The table lists the elastic constant C33 and mean nearest-neighbour distance of 10 crystals that contain tellurium, which we calculate with PBE in the unnamed code.

| crystal | structure | C33 (GPa) | mean nearest-neighbour distance (Å) |
|---|---|---|---|
| Zn6TeSe5 | P3m1 | 106.25 | 2.4975 |
| Zn3Te2Se | P3m1 | 89.44 | 2.5769 |
| MgZn2Te3 | P3m1 | 74.20 | 2.6967 |
| Cd6TeSe5 | P3m1 | 70.21 | 2.6977 |
| Hg6TeSe5 | P3m1 | 69.49 | 2.7246 |
| Sn4Te3S5 | R3m | 51.39 | 2.7056 |
| AgInTe2 | I-42d | 47.41 | 2.8240 |
| TlBiTe2 | R-3m | 36.91 | 3.2518 |
| Na4MgTe2Br2 | I4/mmm | 26.00 | 2.8737 |
| Na2Te | P6_3/mmc | 23.75 | 3.1865 |

At 106.25 GPa, the elastic constant C33 of Zn6TeSe5 exceeds that of every other crystal here, and at 23.75 GPa, the elastic constant C33 of Na2Te falls below all the rest. A higher elastic constant C33 tends to go with a smaller mean nearest-neighbour distance in this set.

An exception is Hg6TeSe5, whose elastic constant C33 of 69.49 GPa is higher than that of Sn4Te3S5 (51.39 GPa), while its mean nearest-neighbour distance, 2.7246 Å, is larger than that of Sn4Te3S5, 2.7056 Å. Going down the group in Zn6TeSe5 106.25 GPa, Cd6TeSe5 70.21 GPa, Hg6TeSe5 69.49 GPa, the elastic constant C33 decreases every time.